### Results for crystals of space group P4_2/mnm that contain oxygen: band gaps

The following table holds band gaps of 7 crystals of space group P4_2/mnm that contain oxygen, as computed with HSE06 in VASP. The structures come from an earlier relaxation with LDA, a different method from the one used here. The mean atomic mass is not a calculated result. It follows directly from the formula.

| crystal | mean atomic mass (u) | band gap (eV) |
|---|---|---|
| HfO2 | 70.16 | 5.71 |
| MgO | 20.15 | 5.25 |
| TiO2 | 26.62 | 3.44 |
| SnO2 | 50.24 | 3.01 |
| ZnO | 40.69 | 2.56 |
| MoO2 | 42.65 | 0.00 |
| VO2 | 27.65 | 0.00 |

The band gap and the mean atomic mass vary here without any clear connection.